Below are calculated values of ionisation energy, minimum direct gap and electron affinity for 8 films with (100) faces. All calculations used r2SCAN in VASP 6.6.1.

| crystal | crystal structure | film | ionisation energy (eV) | minimum direct gap (eV) | electron affinity (eV) |
|---|---|---|---|---|---|
| AlInAsP(100) | Pmn2_1 | 6.1 Å | 5.63 | 0.98 | 4.66 |
| Si3Sn(100) | Pmn2_1 | 10.1 Å, H-capped | 4.76 | 1.21 | 3.55 |
| ZrSe2(100) | Pca2_1 | 13.3 Å | 4.35 | 1.30 | 3.22 |
| GaInAs2(100) | Pmn2_1 | 8.3 Å | 5.38 | 1.61 | 3.77 |
| Al4GaP5(100) | Imm2 | 7.8 Å | 5.95 | 1.79 | 4.19 |
| HfO2(100) | C2/m | 18.9 Å | 5.91 | 4.19 | 1.85 |
| SrCl2(100) | Pnnm | 13.2 Å | 7.79 | 5.75 | 2.07 |
| KHF2(100) | I4/mcm | 8.2 Å | 8.60 | 7.75 | 0.85 |

AlInAsP(100) has the largest electron affinity in the table, 4.66 eV, and KHF2(100) the smallest, 0.85 eV. The minimum direct gap and the electron affinity tend to move in opposite directions. Where the minimum direct gap is larger, the electron affinity is mostly smaller. Compare Al4GaP5(100) and Si3Sn(100). The minimum direct gap is 1.79 eV for Al4GaP5(100) and 1.21 eV for Si3Sn(100), and the electron affinity is 4.19 eV for Al4GaP5(100) and 3.55 eV for Si3Sn(100). The crystal with the larger minimum direct gap thus has the larger electron affinity, against the tendency.